# Table of bulk modulus, Debye temperature and longitudinal speed of sound for crystals that contain cadmium

Using MACE at the MACE-MPA-0 level, we calculated the bulk modulus, Debye temperature and longitudinal speed of sound of 15 crystals that contain cadmium. The results are tabulated below. The mean atomic mass in the table is not a calculated result but follows directly from the chemical formula. Some of the crystals considered here exist only on paper, and the calculations do not show which of them can be made.

| crystal | structure | bulk modulus (GPa) | elastic Debye temperature (K) | longitudinal speed of sound (km/s) | mean atomic mass (u) |
|---|---|---|---|---|---|
| Al3InCd2O8 | R-3m | 151.8 | 500.19 | 6.52 | 39 |
| Mg3CdO4 | P-4m2 | 101.1 | 438.24 | 6.23 | 31 |
| Cd2Co3Ni3C2 | P4mm | 169.2 | 415.48 | 5.45 | 60 |
| MnCdO2 | R-3m | 146.9 | 397.48 | 5.71 | 50 |
| LaCd2SbO6 | R-3 | 126.3 | 396.85 | 5.51 | 58 |
| CdGe2SnO7 | C2 | 122.9 | 388.77 | 5.70 | 44 |
| Ca2CdC3N6 | C2/m | 75.4 | 384.46 | 5.99 | 26 |
| Cd2SnO4 | spinel | 113.4 | 309.58 | 4.86 | 58 |
| CdPdO2 | Pmna | 122.4 | 284.10 | 4.77 | 63 |
| Zn2Cd2Se3S | Pm | 49.5 | 218.75 | 3.86 | 78 |
| Zn6CdTe5Se2 | R3m | 45.0 | 205.96 | 3.64 | 93 |
| Cd4SeS3 | P-43m | 48.0 | 190.20 | 3.74 | 78 |
| Cd4Te2SeS | Pmm2 | 38.8 | 168.09 | 3.28 | 102 |
| CdHg3Te3S | Pmm2 | 36.7 | 144.67 | 2.83 | 141 |
| SrCdAg4O4 | C2 | 32.9 | 143.17 | 2.68 | 70 |

The highest longitudinal speed of sound in the table belongs to Al3InCd2O8, at 6.52 km/s, and the lowest to SrCdAg4O4, at 2.68 km/s. The longitudinal speed of sound and the Debye temperature broadly move together: crystals with a higher longitudinal speed of sound mostly show a higher Debye temperature. For Ca2CdC3N6 and Cd2Co3Ni3C2 the pattern is reversed: Ca2CdC3N6 has the higher longitudinal speed of sound (5.99 km/s vs 5.45 km/s) but the lower Debye temperature (384.46 K vs 415.48 K). The mean longitudinal speed of sound is 3.25 km/s among the 3 crystals that contain tellurium and 5.08 km/s among the rest.